### Calculated surface energy and mean nearest-neighbour distance of films with (110) faces

The following values of surface energy and mean nearest-neighbour distance were computed for 9 films with (110) faces. All calculations were performed with EAM in LAMMPS.

| crystal | crystal structure | film | surface energy (J/m²) | mean nearest-neighbour distance (Å) |
|---|---|---|---|---|
| AlCo(110) | CsCl type | 8.0 Å | 2.84 | 2.4016 |
| NiCu(110) | P4/mmm | 10.6 Å | 2.67 | 2.4982 |
| PdPt(110) | I4_1/amd | 8.4 Å | 2.20 | 2.6567 |
| V(110) | bcc | 8.5 Å | 2.12 | 2.5806 |
| Nb(110) | bcc | 7.0 Å | 2.06 | 2.7962 |
| FeNi(110) | P4/mmm | 14.0 Å | 1.90 | 2.4292 |
| CoNiPd2(110) | Pmmm | 6.4 Å | 1.61 | 2.5915 |
| Cu(110) | fcc | 18.9 Å | 1.48 | 2.5325 |
| AlCu(110) | P4/mmm | 9.8 Å | 1.43 | 2.5768 |

If the crystals are sorted by mean nearest-neighbour distance, the values of surface energy show no recognisable trend. At one end of the range lies Nb(110), whose mean nearest-neighbour distance of 2.7962 Å is the largest in the table. At the other end lies AlCo(110), with 2.4016 Å. A similar mean nearest-neighbour distance does not guarantee a similar surface energy. For V(110) and AlCu(110), the mean nearest-neighbour distance is 2.5806 Å and 2.5768 Å, but the surface energy is 2.12 J/m² and 1.43 J/m².